## The density of states near the Fermi level and distance to the site's neighbours of point defects in crystals that contain silver

The following table gathers the density of states near the Fermi level and distance to the site's neighbours of 16 point defects in crystals that contain silver. All values come from calculations with PBE, carried out in Quantum ESPRESSO 7.5.

```
crystal,crystal structure,defect,DOS within 0.4 eV of the Fermi level (states/eV per atom),mean distance to neighbours (Å)
Zr5AgSb3,P6_3/mcm,10% Hf,0.65,3.24
Ag3Sb,Pmm2,16.7% Cd,0.34,3.08
CuAg11Sn4,Pmm2,25% Ge,0.25,2.95
Ag,fcc,6.25% Li,0.26,2.90
ScAg,CsCl type,"Ti-doped, cell of 32 atoms",1.07,2.90
InCuAgPt,Pmmm,25% Au,0.36,2.90
CuAg2Sn,Pmm2,25% As,0.27,2.89
In4CuAg,I422,"Li-doped, cell of 24 atoms",0.38,2.86
Ni4CuAgSn2,P4/mmm,25% Sb,0.59,2.83
Al2CuAg,P2/m,"25% Ge, +2.4% biaxial strain in the (001) plane",0.34,2.83
Cu5AgSn2,Pmm2,25% Ga,0.27,2.77
Al2Ni3Ag3,Pmm2,25% Cd,0.62,2.76
Al2NiAgRu,I4mm,"Ir-doped, cell of 25 atoms",0.45,2.70
TaCo2Ag,P4/mmm,12.5% V,0.53,2.65
CsAgF3,I4/mcm,16.7% Cl,0.17,2.41
Ag5Pb2O6,P-31m,25% Al,0.08,1.99
```

In this table, the density of states near the Fermi level and the distance to the site's neighbours show no clear relation to each other. The density of states near the Fermi level is highest for Ti-doped ScAg, where it reaches 1.07 states/eV per atom, and lowest for Ag5Pb2O6 with 25% Al, where it comes to 0.08 states/eV per atom.